## Results for crystals that contain tellurium: band gaps

Listed below are 6 crystals that contain tellurium together with their band gaps, as calculated with r2SCAN-L using VASP 6.6.1. All calculations start from structures relaxed beforehand with HSE06+D3. The mean atomic mass follows from the chemical formula, so it does not depend on the calculations.

| crystal | structure | band gap (eV) | mean atomic mass (u) |
|---|---|---|---|
| GeSbTe3 | R-3 | 0.4 | 115.44 |
| Sb6Te3Se4S2 | P-1 | 0.9 | 99.56 |
| BiSb5Te3Se4S2 | P1 | 0.9 | 105.37 |
| Bi3Sb3Te3Se4S2 | P1 | 0.9 | 117.00 |
| Bi4Sb2Te3Se4S2 | P-1 | 1.0 | 122.82 |
| Bi6Te3Se4S2 | P-1 | 1.2 | 134.45 |

Among these crystals, Bi6Te3Se4S2 has the largest band gap, at 1.2 eV, and GeSbTe3 the smallest, at 0.4 eV. Crystals with a higher mean atomic mass tend to have a larger band gap as well. The comparison of GeSbTe3 with Sb6Te3Se4S2 departs from the trend: the mean atomic mass is 115.44 u for GeSbTe3 and 99.56 u for Sb6Te3Se4S2, but the band gap is 0.4 eV and 0.9 eV, so GeSbTe3 has the smaller value.

Whether each of these crystals can actually be made is not established by such calculations. Some are known only on paper.